### Data set of lattice parameter c and band gap for crystals of space group Amm2 that contain phosphorus

For 9 crystals of space group Amm2 that contain phosphorus, the table reports the lattice parameter c and band gap. These are calculated values: SIESTA 5.4.2 was used with vdW-DF-cx throughout.

| crystal | c (Å) | band gap (eV) |
|---|---|---|
| HfPN3 | 8.72 | 0.682 |
| In4AsP3 | 11.97 | 0.233 |
| Ga4AsP3 | 11.12 | 1.198 |
| Ga3InAsP3 | 11.35 | 0.425 |
| TiPN3 | 8.49 | 0.513 |
| Ga2In2SbP3 | 11.84 | 0.000 |
| Ga2In2AsP3 | 11.61 | 0.495 |
| GaIn3Sb3P | 12.66 | 0.000 |
| Ga2In2Sb3P | 12.51 | 0.000 |

The mean band gap is 0.192 eV for the 6 crystals that contain indium and 0.798 eV for all the others. There is a tendency, with some exceptions, for the band gap to be smaller in crystals where the lattice parameter c is larger. Ga4AsP3 and TiPN3 go against this tendency. The lattice parameter c of Ga4AsP3 (11.12 Å) is larger than that of TiPN3 (8.49 Å), yet its band gap (1.198 eV) is larger than the band gap of TiPN3 (0.513 eV).